Computed Poisson's ratio and shear modulus of crystals that contain lanthanum

For 16 crystals that contain lanthanum, PET-MAD-S 1.6 calculations in UPET yield the Poisson's ratio and shear modulus shown in the table. The calculations do not produce the mean atomic mass. The formula determines it.

| crystal | Poisson's ratio | shear modulus (GPa) | mean atomic mass (u) |
|---|---|---|---|
| LaZnHg2 (Heusler) | 0.467 | 5 | 151.37 |
| LaCd (CsCl type) | 0.397 | 10 | 125.66 |
| LaSc2S4Cl (P4/mmm) | 0.367 | 16 | 49.06 |
| LaAlInN3 (P3m1) | 0.361 | 50 | 53.79 |
| LaPtSb (P-6m2) | 0.351 | 28 | 151.92 |
| LaY2Cd3 (P-3m1) | 0.326 | 23 | 108.99 |
| La3Pb7 (Cmmm) | 0.323 | 15 | 186.71 |
| LaGa3Au (I-4m2) | 0.321 | 33 | 109.01 |
| Ba2LaTaO6 (Fm-3m) | 0.316 | 52 | 69.05 |
| La3ScN (Pm-3m) | 0.295 | 23 | 95.14 |
| SrLa (R-3m) | 0.279 | 8 | 113.27 |
| LiLaCu2P2 (P-3m1) | 0.276 | 46 | 55.81 |
| La3InC (Pm-3m) | 0.271 | 38 | 108.71 |
| CsLaTe2 (R-3m) | 0.243 | 15 | 131.75 |
| CaLaSn (P6_3/mmc) | 0.240 | 29 | 99.23 |
| Li4La4SiGe5 (Cm) | 0.223 | 39 | 69.62 |

A higher mean atomic mass usually goes with a lower shear modulus in this set. One exception is La3InC compared with LaSc2S4Cl. Its mean atomic mass is higher (108.71 u against 49.06 u), while its shear modulus is higher (38 GPa against 16 GPa).

Ba2LaTaO6 tops the table in shear modulus with 52 GPa. LaZnHg2 sits at the bottom with 5 GPa. LaZnHg2 and LaPtSb share almost the same mean atomic mass (151.37 u, 151.92 u) and still differ clearly in shear modulus (5 GPa, 28 GPa).